# Results for crystals that contain magnesium: minimum direct gaps

For 12 crystals that contain magnesium, the minimum direct gaps were calculated with GPAW at the PW91 level. The results are given in the table. The calculations were based on structures relaxed in advance with PBEsol. Unlike the other quantities, the mean atomic mass follows from the composition alone and was not obtained from the calculations.

| crystal | minimum direct gap (eV) | mean atomic mass (u) |
|---|---|---|
| MgCdSnO3 (P3m1) | 0.71 | 50.57 |
| Mg4TeS3 (P3m1) | 1.19 | 40.12 |
| MgZnIn4O8 (F-43m) | 1.67 | 48.35 |
| Lu2MgS4 (spinel) | 1.84 | 71.78 |
| Lu2MgS4 (I-42d) | 2.38 | 71.78 |
| MgSnO2 (P2_1/m) | 2.40 | 43.75 |
| Mg3Ti2O7 (Cmc2_1) | 2.95 | 23.39 |
| Rb2MgC2O6 (R-3m) | 4.25 | 28.66 |
| CaMgO2 (R-3m) | 4.53 | 24.10 |
| RbLiMgF4 (P4/mmm) | 5.63 | 27.53 |
| MgH2SO5 (C2/c) | 5.82 | 15.38 |
| KMgF3 (cubic perovskite) | 7.53 | 24.08 |

The largest minimum direct gap in the table is found for KMgF3 (7.53 eV), and the smallest for MgCdSnO3 (0.71 eV). A higher mean atomic mass is, in most cases, accompanied by a smaller minimum direct gap. Lu2MgS4 (I-42d) goes against this: its mean atomic mass is higher than that of Mg4TeS3 (71.78 u against 40.12 u), yet its minimum direct gap is larger (2.38 eV against 1.19 eV). For RbLiMgF4 relative to Mg3Ti2O7, too, the tendency is not observed. With 27.53 u against 23.39 u, the mean atomic mass of RbLiMgF4 is higher, whereas its minimum direct gap of 5.63 eV is larger than the value of 2.95 eV found for Mg3Ti2O7. A pair with closely matching mean atomic masses is formed by CaMgO2 (24.10 u) and KMgF3 (24.08 u). Their minimum direct gaps are nevertheless clearly apart, at 4.53 eV and 7.53 eV.